# Calculated density and volume per atom of crystals of space group P4mm that contain oxygen

The density and volume per atom of 8 crystals of space group P4mm that contain oxygen were obtained from MACE-MPA-0+D3(BJ) calculations performed with MACE 0.3.16 and are collected in the table. The column for the mean atomic mass is given by the formula and does not depend on the calculations.

```
crystal,density (g/cm³),mean atomic mass (u),volume per atom (Å³)
SnPbO3,8.9,75,14.0
KTaAlBiO6,7.6,55,12.0
Sr2HfTiO6,6.3,50,13.1
MgHfO3,6.0,50,13.9
CaZrI2O2,5.2,70,22.1
NaNbSb2O6,5.2,46,14.5
MgZrO3,3.7,33,14.6
MgTiO3,3.2,24,12.6
```

Crystals with a higher density tend to have a higher mean atomic mass as well. A departure from this tendency is seen for Sr2HfTiO6 and CaZrI2O2. Although the density of Sr2HfTiO6 (6.3 g/cm³) is higher than that of CaZrI2O2 (5.2 g/cm³), its mean atomic mass is lower, at 50 u against 70 u. The lower density of CaZrI2O2 compared with Sr2HfTiO6 is obtained despite its heavier atoms. The reason is the volume per atom, which is 22.1 Å³ for CaZrI2O2 and 13.1 Å³ for Sr2HfTiO6. Density being mean atomic mass over volume per atom, the difference in volume decides the result. The highest density in the table is found for SnPbO3 (8.9 g/cm³), and the lowest for MgTiO3 (3.2 g/cm³). Along the series MgTiO3 3.2 g/cm³, MgZrO3 3.7 g/cm³, MgHfO3 6.0 g/cm³, obtained by replacing one element with its heavier group homologues, a steady rise in the density is observed.